The table lists the band gap and maximum atomic spin moment of 10 crystals that contain oxygen, calculated with r2SCAN in the unnamed plane-wave code. All structures were first relaxed with PBEsol, a method other than the one used here.

| crystal | band gap (eV) | max. spin moment of an atom (μB) |
|---|---|---|
| FeSbO3 (P4mm) | 0.990 | 3.60 |
| VMn2PO7 (Cm) | 0.510 | 3.90 |
| Nd2NiO4 (Fmmm) | 0.365 | 2.90 |
| CdNi2O4 (spinel) | 0.000 | 0.94 |
| VPb2BiO6 (P4/mmm) | 0.000 | 0.78 |
| LaYV2O6 (P-3m1) | 0.000 | 1.50 |
| LiNbMnO4 (P4_322) | 1.724 | 4.07 |
| Hf2TiTaO8 (Pmm2) | 0.000 | 0.54 |
| TiMnO4 (Pmn2_1) | 1.784 | 2.53 |
| Ti3O5 (Cmcm) | 0.000 | 0.49 |

A mean band gap of 1.339 eV is found for the 3 crystals that contain manganese, while the other crystals average 0.194 eV. A larger band gap generally goes with a larger maximum atomic spin moment, although not in every case. TiMnO4 and VMn2PO7 run against this tendency. TiMnO4 has the larger band gap of the two (1.784 eV against 0.510 eV), yet its maximum atomic spin moment is smaller (2.53 μB against 3.90 μB).